Density of states near the Fermi level and work function of films that contain nickel

Calculated quantities: density of states near the Fermi level and work function. Set: 15 films that contain nickel. Method: AM05. Program: SIESTA 5.4.2. The geometries are those obtained from an earlier relaxation with PBE.

| crystal | crystal structure | film | DOS within 0.2 eV of the Fermi level (states/eV per atom) | work function (eV) |
|---|---|---|---|---|
| Ni3Pd(111) | Cu3Au type | 4.2 Å | 2.030 | 4.870 |
| Fe5Ni4Pt(110) | Pmmm | 8.4 Å | 0.918 | 4.792 |
| NiPtSiGe(100) | P2_1 | 9.7 Å | 0.461 | 4.612 |
| NiSiGe(110) | half-Heusler | 9.9 Å | 0.348 | 4.587 |
| Fe2NiRu(110) | P4/mmm | 8.4 Å | 1.515 | 4.556 |
| Fe2CoNi(110) | P4/mmm | 8.2 Å | 0.840 | 4.452 |
| NiSi(001) | Pnma | 11.2 Å | 0.385 | 4.284 |
| Ni2SiGe(100) | Pmn2_1 | 5.1 Å | 0.533 | 4.278 |
| ZrNiP2(100) | P4/nmm | 3.6 Å | 0.481 | 4.236 |
| Ni3Au2Sn2(001) | C2/m | 10.0 Å | 0.746 | 4.155 |
| AlNiCu(010) | Cm | 4.1 Å | 0.834 | 4.002 |
| CoNiSiGe(010) | Pmc2_1 | 11.8 Å | 0.389 | 3.956 |
| Fe2CoNi2(001) | – | 13 Å, Co at the surface | 1.032 | 3.929 |
| Al6Ni2Cu4Pt3(001) | – | 13 Å, Ni at the surface | 0.312 | 3.915 |
| NbNiSi(101) | P4_2/mmc | 13.2 Å | 0.882 | 3.119 |

From these data, no systematic connection between work function and density of states near the Fermi level can be stated. NiSiGe(110) and Fe2NiRu(110) have nearly the same work function (4.587 eV and 4.556 eV) but clearly different densities of states near the Fermi level (0.348 states/eV per atom and 1.515 states/eV per atom). For the subset of 4 crystals that contain germanium, the average density of states near the Fermi level is 0.433 states/eV per atom. The complementary subset averages 0.907 states/eV per atom. The highest density of states near the Fermi level in the table belongs to Ni3Pd(111) (2.030 states/eV per atom), the lowest to Al6Ni2Cu4Pt3(001) (0.312 states/eV per atom).